The data cover 8 crystals that contain cobalt. Their net spin moment per atom outside the frozen 4f shells, volume per atom and formation energy were computed in VASP 6.6.1 at the PBE level. No calculation was needed for the mean atomic mass. The formula determines it.

```
crystal              net moment per atom, without frozen 4f (μB)  mean atomic mass (u)  volume per atom (Å³)  formation energy (eV/atom)
Nd2Ga2Co15 (R-3m)                                           1.10                 69.05                  13.3                      -0.077
TmCo9Sn4 (I4/mcm)                                           0.68                 83.87                  15.1                      -0.021
Sm2Co7B3 (P6/mmm)                                           0.31                 62.14                  11.9                      -0.345
TmCo4Ge2 (P4_2/mnm)                                         0.05                 78.56                  13.7                      -0.388
Tm7In6Co5Si3 (P-6)                                          0.00                107.16                  19.9                      -0.505
Tb4Co4Ge7 (I4/mmm)                                          0.00                 91.99                  17.1                      -0.577
Tb6Co2Sn (Immm)                                             0.00                132.24                  25.4                      -0.322
Er3Co6Sn5 (Immm)                                            0.00                103.49                  18.2                      -0.336
```

A larger volume per atom tends to go with a smaller net spin moment per atom outside the frozen 4f shells. The rule does not hold for every pair. Against the trend, the net spin moment per atom outside the frozen 4f shells of Nd2Ga2Co15 is larger than that of Sm2Co7B3, at 1.10 μB against 0.31 μB. This holds although the volume per atom of Nd2Ga2Co15 is larger, at 13.3 Å³ against 11.9 Å³.